Data on band gap and formation energy for crystals of space group Pm that contain nitrogen

The table lists band gap and formation energy for 14 crystals of space group Pm that contain nitrogen, calculated with LDA in SIESTA.

| crystal | band gap (eV) | formation energy (eV/atom) |
|---|---|---|
| In4SbAs2N | 0.00 | −0.083 |
| GaInAsN | 0.00 | −0.144 |
| GaInN2 | 0.53 | −0.577 |
| Si3Sn3N8 | 1.45 | −0.707 |
| Si3Ge2SnN8 | 2.58 | −0.873 |
| Nb3AlGa2N8 | 0.41 | −1.121 |
| ScZnAlSnN4 | 1.01 | −1.138 |
| Sc2ZnSnN4 | 0.93 | −1.254 |
| Al3Ga2InN6 | 2.16 | −1.309 |
| HfTiMo2N2 | 0.00 | −1.315 |
| Zr3Hf3C2N2 | 0.00 | −1.421 |
| Ba3SrBr2N2 | 1.12 | −1.769 |
| BaSr3Br2N2 | 1.58 | −1.827 |
| Sc4AlInN6 | 0.76 | −1.979 |

No clear relation between band gap and formation energy is seen in this table. The highest formation energy in the table belongs to In4SbAs2N (−0.083 eV/atom), the lowest formation energy to Sc4AlInN6 (−1.979 eV/atom).